The maximum shift of a host atom and maximum atomic spin moment of point defects in crystals that contain silicon

The table below gives the maximum shift of a host atom and maximum atomic spin moment of 9 point defects in crystals that contain silicon, calculated with PBE in VASP.

| crystal | crystal structure | defect | max. shift of a host atom (Å) | max. spin moment of an atom (μB) |
|---|---|---|---|---|
| FeCo2Si | Heusler | Co vacancy, cell of 31 atoms | 0.1 | 2.80 |
| Co2NiSi6 | P-3m1 | Co-on-Si antisite (next to 4 Co), cell of 36 atoms | 0.0 | 1.05 |
| Si3N4 | P6_3/m | Si vacancy, cell of 27 atoms | 0.2 | 0.65 |
| Si3Ge3N8 | C2 | Si vacancy (site 1 of 2), cell of 27 atoms | 0.2 | 0.49 |
| Mg4SiSnO8 | F-43m | Mg vacancy, cell of 27 atoms | 0.2 | 0.30 |
| SiGe5N8 | I-4 | N vacancy (next to 3 Ge), cell of 27 atoms | 0.2 | 0.23 |
| Si2CN4 | Aea2 | N vacancy (3-fold site), cell of 27 atoms | 0.5 | 0.17 |
| Si3GeSn2N8 | Pm | H interstitial, cell of 29 atoms | 0.5 | 0.14 |
| Si2Sn | P3m1 | Sn vacancy (site 2 of 2), cell of 23 atoms | 0.6 | 0.00 |

- Where the maximum shift of a host atom is larger, the maximum atomic spin moment is generally smaller.
- Compare the Co vacancy in FeCo2Si with the Co-on-Si antisite in Co2NiSi6: the maximum shift of a host atom is 0.1 Å for the Co vacancy in FeCo2Si and 0.0 Å for the Co-on-Si antisite in Co2NiSi6, so larger for the Co vacancy in FeCo2Si, whereas the maximum atomic spin moment of the Co vacancy in FeCo2Si, 2.80 μB, is larger than that of the Co-on-Si antisite in Co2NiSi6, 1.05 μB.
- The largest maximum atomic spin moment in the table belongs to the Co vacancy in FeCo2Si, at 2.80 μB, and the smallest to the Sn vacancy in Si2Sn, at 0.00 μB.